Calculations with PBEsol in the unnamed plane-wave code gave the density, volume per atom and band gap of the 13 crystals that contain oxygen in this table. Only the mean atomic mass is taken from the formula. The calculations do not supply it.

| crystal | density (g/cm³) | volume per atom (Å³) | band gap (eV) | mean atomic mass (u) |
|---|---|---|---|---|
| LaNbO4 (I4_1/a) | 5.9 | 13.8 | 4.20 | 49 |
| CaWO4 (I4_1/a) | 6.2 | 12.8 | 4.09 | 48 |
| ZrO2 (I4_1/amd) | 4.8 | 14.2 | 3.91 | 41 |
| AlGa3O6 (R3) | 5.9 | 9.4 | 3.32 | 33 |
| InMoSbO6 (P2_12_12) | 5.8 | 13.7 | 2.43 | 48 |
| CeO2 (fluorite) | 7.3 | 13.1 | 1.99 | 57 |
| MgSnO3 (cubic perovskite) | 5.0 | 12.7 | 0.97 | 38 |
| CuO (P4_2/mmc) | 6.2 | 10.7 | 0.00 | 40 |
| Ti3O4 (Cmmm) | 4.9 | 10.0 | 0.00 | 30 |
| Ca3SiO (Imma) | 2.7 | 20.2 | 0.00 | 33 |
| Ti4O3 (I4/mmm) | 5.5 | 10.4 | 0.00 | 34 |
| SrVHO2 (P4/mmm) | 5.3 | 10.8 | 0.00 | 34 |
| Si3O (P6_322) | 3.1 | 13.6 | 0.00 | 25 |

Where the mean atomic mass is higher, the band gap tends to be larger as well. The tendency does not hold for CuO against AlGa3O6. With a mean atomic mass of 40 u against 33 u, CuO still has a band gap of 0.00 eV, which is smaller than the 3.32 eV of AlGa3O6. Another exception follows from CeO2 and ZrO2. Although CeO2 has a higher mean atomic mass (57 u, against 41 u for ZrO2), its band gap is smaller: 1.99 eV against 3.91 eV.